Calculated outward shift of the neighbours, maximum shift of a host atom and gap between filled and empty levels for point defects in crystals that contain aluminium

Each row of the table is one of 8 point defects in crystals that contain aluminium, and the columns give the outward shift of the neighbours, maximum shift of a host atom and gap between filled and empty levels. These numbers were not measured but calculated, with PBEsol in VASP.

| crystal | crystal structure | defect | mean outward shift of neighbours (Å) | max. shift of a host atom (Å) | gap between filled and empty levels (eV) |
|---|---|---|---|---|---|
| Al4GaP5 | R3m | Ga-on-Al antisite (site 4 of 4), cell of 30 atoms | −0.005 | 0.005 | 1.42 |
| GaAl3N4 | Pm | Ga-on-Al antisite (site 1 of 3), cell of 32 atoms | 0.046 | 0.053 | 3.39 |
| Sc3AlN4 | Pmmm | Sc-on-Al antisite, +0.75% biaxial strain in the (100) plane, cell of 32 atoms | 0.061 | 0.074 | 0.09 |
| Sc5Al2N7 | C2/m | Al-on-Sc antisite (site 3 of 3), cell of 42 atoms | −0.075 | 0.108 | 0.39 |
| AlGa5Sb6 | C222 | Al-on-Sb antisite (next to 1 Al and 3 Ga), cell of 24 atoms | −0.099 | 0.121 | 0.00 |
| Al2GaSbP2 | P3m1 | Ga vacancy, cell of 23 atoms | −0.156 | 0.181 | 0.00 |
| Al2BAs3 | P3m1 | As-on-Al antisite (site 1 of 2), cell of 24 atoms | 0.143 | 0.303 | 0.00 |
| Al4GaSb5 | Imm2 | Sb-on-Al antisite (site 1 of 2), cell of 30 atoms | 0.261 | 0.326 | 0.31 |

As a rule, crystals with a larger maximum shift of a host atom have a smaller gap between filled and empty levels, though the rule does not hold in every case. We can see an exception when we compare the Sb-on-Al antisite in Al4GaSb5 with the Al-on-Sb antisite in AlGa5Sb6. The Sb-on-Al antisite in Al4GaSb5 has the larger maximum shift of a host atom (0.326 Å against 0.121 Å), and yet its gap between filled and empty levels of 0.31 eV is larger than the 0.00 eV of the Al-on-Sb antisite in AlGa5Sb6.